Effective electron mass, band gap and effective hole mass across a set of crystals that contain selenium

Using VASP with PBE+D3(BJ), the effective electron mass, band gap and effective hole mass were calculated for 7 crystals that contain selenium, and the results are gathered in the table. The structures used here come from a prior relaxation with PBEsol. Only the mean atomic mass is not computed here. It is fixed by the formula of each crystal.

| crystal | structure | electron mass (mₑ) | band gap (eV) | hole mass (mₑ) | mean atomic mass (u) |
|---|---|---|---|---|---|
| Mg7PbTe2Se6 | Amm2 | 0.570 | 1.84 | 2.3 | 69.15 |
| ZnHgSe2O8 | Pm | 0.302 | 1.47 | 1.7 | 45.99 |
| Mg2Cd2SeS3 | Cm | 0.186 | 1.91 | 0.6 | 56.07 |
| GeSeS | Pc | 0.645 | 1.78 | 0.5 | 61.22 |
| Mg2Cd2Se3S | Cm | 0.150 | 1.56 | 0.4 | 67.80 |
| Zn3Hg2SeS4 | R3m | 0.082 | 0.55 | 0.2 | 80.45 |
| Cd3HgSe2S2 | Pmm2 | 0.050 | 0.36 | 0.1 | 94.99 |

Among these crystals, Mg2Cd2SeS3 has the largest band gap at 1.91 eV, while Cd3HgSe2S2 has the smallest at 0.36 eV. There is a general trend for the band gap to be larger where the effective hole mass is larger. Still, there are departures from the trend, such as ZnHgSe2O8 and GeSeS. Here ZnHgSe2O8 has the larger effective hole mass, at 1.7 mₑ against 0.5 mₑ, while its band gap is smaller, at 1.47 eV against 1.78 eV. Taken as a group, the 3 crystals that contain mercury show a mean band gap of 0.79 eV. For the remaining crystals the mean is 1.77 eV.